Distance to the site's neighbours and density of states near the Fermi level of point defects in crystals that contain nitrogen

What we had here were 7 point defects in crystals that contain nitrogen, and for each of them we calculated the distance to the site's neighbours and density of states near the Fermi level with PBEsol, using VASP.

```json
[
  {"crystal": "HfTi5N6", "crystal structure": "P2/m", "defect": "10% W", "mean distance to neighbours (Å)": 2.14, "DOS within 0.4 eV of the Fermi level (states/eV per atom)": 0.389},
  {"crystal": "ZrHf2TiN4", "crystal structure": "Pmmm", "defect": "25% C", "mean distance to neighbours (Å)": 2.22, "DOS within 0.4 eV of the Fermi level (states/eV per atom)": 0.312},
  {"crystal": "TaNb4N5", "crystal structure": "Cm", "defect": "6.67% O", "mean distance to neighbours (Å)": 2.24, "DOS within 0.4 eV of the Fermi level (states/eV per atom)": 0.105},
  {"crystal": "Ta3Nb5N8", "crystal structure": "P3m1", "defect": "4.17% O", "mean distance to neighbours (Å)": 2.24, "DOS within 0.4 eV of the Fermi level (states/eV per atom)": 0.092},
  {"crystal": "Ti6C5N", "crystal structure": "P-3m1", "defect": "16.7% Hf", "mean distance to neighbours (Å)": 2.25, "DOS within 0.4 eV of the Fermi level (states/eV per atom)": 0.212},
  {"crystal": "Zr2Hf3N5", "crystal structure": "R-3m", "defect": "Sn-doped, cell of 30 atoms", "mean distance to neighbours (Å)": 2.28, "DOS within 0.4 eV of the Fermi level (states/eV per atom)": 0.293},
  {"crystal": "TiMoCN", "crystal structure": "P3m1", "defect": "Si-doped, cell of 32 atoms", "mean distance to neighbours (Å)": 2.37, "DOS within 0.4 eV of the Fermi level (states/eV per atom)": 0.494}
]
```

Of all the crystals, Si-doped TiMoCN had the highest density of states near the Fermi level, 0.494 states/eV per atom, and Ta3Nb5N8 with 4.17% O had the lowest density of states near the Fermi level, 0.092 states/eV per atom. Here distance to the site's neighbours did not follow density of states near the Fermi level in either direction in any clear way. When we split the table, the 4 crystals that contain titanium averaged a density of states near the Fermi level of 0.352 states/eV per atom and the rest one of 0.163 states/eV per atom.